**Calculated band gap and energy above the bulk of single layers**

The table below lists the band gap and energy above the bulk of 15 single layers, all calculated with LDA in Quantum ESPRESSO 7.5.

```
crystal	band gap (eV)	energy above the bulk (J/m²)
Bi2Te3	0.9	0.322
Al2GePbI2	0.0	0.200
TiNbSe	0.0	0.377
Sc2Te3	0.3	0.250
GaGeTe	1.0	0.177
MgIBr	3.4	0.117
BAs	0.7	0.167
NbS2	0.0	0.259
BN	4.6	0.161
B2TeC	0.0	0.361
HfO2	5.0	0.103
Sb2Te3	0.7	0.358
NbSe2	0.0	0.364
Al2TeSe	1.4	0.148
ZrTe2	0.0	0.354
```

There is a tendency, rather than a strict rule, for a larger band gap to accompany a lower energy above the bulk. The trend does not hold for Sb2Te3 and Al2GePbI2. Although the band gap of Sb2Te3 is larger (0.7 eV against 0.0 eV), its energy above the bulk of 0.358 J/m² is higher than the 0.200 J/m² of Al2GePbI2. The highest energy above the bulk in the table belongs to TiNbSe, at 0.377 J/m², and the lowest to HfO2, at 0.103 J/m².